Below are WC values of effective electron mass and minimum direct gap for 9 crystals that contain phosphorus, all calculated with FLEUR MaX-R8.1. Lattice parameters and atomic positions were fixed at the values from a PBEsol relaxation.

| crystal | electron mass (mₑ) | minimum direct gap (eV) |
|---|---|---|
| FeP2 (Pnnm) | 1.181 | 0.692 |
| OsP2 (Pnnm) | 0.753 | 1.117 |
| RuP2 (Pnnm) | 0.662 | 0.981 |
| Ga2BP3 (P3m1) | 0.381 | 0.872 |
| B4PN3 (P-43m) | 0.349 | 1.564 |
| Al2AsP (R3m) | 0.312 | 2.126 |
| AlBP2 (P3m1) | 0.281 | 1.223 |
| KCdP (P4/nmm) | 0.108 | 0.599 |
| GaInP2 (R3m) | 0.076 | 0.626 |

The values of minimum direct gap scatter without a clear dependence on effective electron mass. GaInP2 sits at the bottom of the effective electron mass range with 0.076 mₑ, and FeP2 at the top with 1.181 mₑ.